### Calculated density of states near the Fermi level, maximum shift of a host atom and outward shift of the neighbours for aluminium vacancies

This table covers 11 aluminium vacancies. For each crystal it gives density of states near the Fermi level, maximum shift of a host atom and outward shift of the neighbours. The values come from PBEsol calculations run in VASP 6.6.1.

```
crystal      crystal structure                                                                 defect  DOS within 0.4 eV of the Fermi level (states/eV per atom)  max. shift of a host atom (Å)  mean outward shift of neighbours (Å)
TiAl8Cu2Rh                P422                                           Al vacancy, cell of 23 atoms                                                      0.467                          2.363                                  -0.4
Al2PN                     R-3m                                           Al vacancy, cell of 27 atoms                                                      0.154                          0.784                                  -0.1
SrAl4                   I4/mmm                             Al vacancy (5-fold site), cell of 24 atoms                                                      0.321                          0.290                                  -0.2
NbAl6W                    Cmmm                             Al vacancy (site 2 of 3), cell of 31 atoms                                                      0.178                          0.193                                  -0.1
AlInPt                   I-4m2  Al vacancy, +3.6% biaxial strain in the (001) plane, cell of 23 atoms                                                      0.414                          0.153                                   0.0
Ti2TaNbAl12               Pmmm                             Al vacancy (site 6 of 6), cell of 31 atoms                                                      0.461                          0.112                                   0.0
Al10WMo                   P312                             Al vacancy (site 3 of 5), cell of 47 atoms                                                      0.252                          0.109                                   0.0
BaAl9Fe2                P6/mmm                             Al vacancy (2-fold site), cell of 23 atoms                                                      0.605                          0.096                                  -0.1
TiNbAl6                   C2/m             Al vacancy (next to 8 Al, 2 Nb and 2 Ti), cell of 23 atoms                                                      0.489                          0.075                                   0.0
Nb2AlC                P6_3/mmc                                           Al vacancy, cell of 31 atoms                                                      0.460                          0.074                                   0.0
AlCu3               Cu3Au type                                           Al vacancy, cell of 31 atoms                                                      0.296                          0.043                                   0.0
```

Of all crystals in the table, the Al vacancy in TiAl8Cu2Rh has the largest maximum shift of a host atom, with 2.363 Å. The Al vacancy in AlCu3 has the smallest, with 0.043 Å. As a rule, the outward shift of the neighbours is smaller in crystals whose maximum shift of a host atom is larger. The tendency does not hold for every pair. For the Al vacancy in AlInPt, the maximum shift of a host atom is larger than for the Al vacancy in BaAl9Fe2 (0.153 Å and 0.096 Å), but the outward shift of the neighbours is larger (0.0 Å and -0.1 Å).